The table holds calculated minimum direct gap, mean nearest-neighbour distance and density for 7 crystals that contain hafnium. The method was PBE, and the program was Quantum ESPRESSO 7.5.

| crystal | minimum direct gap (eV) | mean nearest-neighbour distance (Å) | density (g/cm³) |
|---|---|---|---|
| Y2HfTiO7 (Cm) | 4.349 | 1.96 | 4.93 |
| MgHfAl2O6 (Imm2) | 3.977 | 1.92 | 5.97 |
| Ba3HfO5 (I4/mcm) | 2.695 | 2.31 | 6.42 |
| Ba2ZrHfO6 (Fm-3m) | 3.390 | 2.28 | 7.07 |
| ZrHfTiO6 (P3m1) | 2.031 | 2.12 | 7.28 |
| HfPbSO2 (P4/mmm) | 1.568 | 2.34 | 8.43 |
| HfO2 (rutile) | 3.929 | 2.10 | 9.13 |

HfPbSO2 has the largest mean nearest-neighbour distance in the table, 2.34 Å. The smallest mean nearest-neighbour distance belongs to MgHfAl2O6, with 1.92 Å. The mean nearest-neighbour distance and the minimum direct gap mostly move in opposite ways. A crystal with a larger mean nearest-neighbour distance usually has a smaller minimum direct gap. The trend has exceptions. One is Y2HfTiO7. Its mean nearest-neighbour distance is 1.96 Å, above the 1.92 Å of MgHfAl2O6. But its minimum direct gap, 4.349 eV, is larger than the 3.977 eV of MgHfAl2O6.